For 15 films with (001) faces, the surface energy, mean nearest-neighbour distance and work function were calculated with PBE, using GPAW 26.7.0. The results are given in the following table.

```
crystal          crystal structure    film  surface energy (J/m²)  mean nearest-neighbour distance (Å)  work function (eV)
Cd(001)                        fcc  13.5 Å                    0.5                                3.163               4.198
InP(001)                 rock salt  11.1 Å                    0.3                                2.718               4.627
Fe2CuAuBi2(001)              P-4m2  22.7 Å                    0.4                                2.719               3.880
HfN(001)                 rock salt   4.5 Å                    1.5                                2.254               2.807
WGe2(001)                   I4/mmm  16.6 Å                    1.5                                2.699               4.500
NbC(001)                 rock salt   6.7 Å                    1.4                                2.166               3.545
MgZn(001)                     C2/m   9.2 Å                    0.7                                2.758               3.690
AlNi(001)                     Pmmn  20.4 Å                    1.2                                2.457               3.845
AlPt(001)                    P2_13   7.4 Å                    1.4                                2.552               4.540
CuAgF4(001)                 P2_1/c   8.6 Å                    0.1                                1.910               6.933
MoSiGe(001)                   Cmcm   9.3 Å                    1.9                                2.570               4.255
RuSi(001)                    P2_13   7.1 Å                    2.1                                2.433               4.677
WMo2Si6(001)                  C222   6.6 Å                    2.0                                2.538               4.298
CoSi(001)                    P2_13  13.3 Å                    1.9                                2.319               4.547
RhRu(001)                     C2/m  13.8 Å                    2.5                                2.637               4.566
```

The surface energy was highest for RhRu(001), at 2.5 J/m², and lowest for CuAgF4(001), at 0.1 J/m². The values in the table gave no indication that the mean nearest-neighbour distance depended on the surface energy in a systematic way.